Computed electron affinity, ionisation energy and minimum direct gap of films with (10-10) faces

Calculated with r2SCAN in VASP, the electron affinity, ionisation energy and minimum direct gap of 8 films with (10-10) faces are collected in the table below. The crystal structures had been relaxed with PBEsol before these calculations.

```
crystal,crystal structure,film,electron affinity (eV),ionisation energy (eV),minimum direct gap (eV)
In3Sb2As(10-10),–,"12 Å, As at the surface",4.2,5.0,0.8
ZnO(10-10),wurtzite,11.2 Å,4.7,6.0,1.3
BeO(10-10),wurtzite,18.7 Å,0.9,7.4,6.6
SiC(10-10),wurtzite,"8.0 Å, H-capped",1.8,5.2,3.6
GaIn3N4(10-10),–,"12 Å, Ga at the surface",5.1,5.6,0.5
Zn3TeS2(10-10),–,"10 Å, Te at the surface",3.2,4.5,1.3
MgO(10-10),wurtzite,8.6 Å,2.2,5.7,3.6
Sc2InN3(10-10),P-3m1,8.4 Å,3.3,3.7,0.4
```

As a rule, a larger electron affinity goes with a smaller minimum direct gap in this table, though not in every case. One exception is ZnO(10-10): its electron affinity is larger than that of Sc2InN3(10-10) (4.7 eV against 3.3 eV), yet its minimum direct gap is larger (1.3 eV against 0.4 eV). With 6.6 eV, BeO(10-10) has the largest minimum direct gap listed, while Sc2InN3(10-10) has the smallest at 0.4 eV.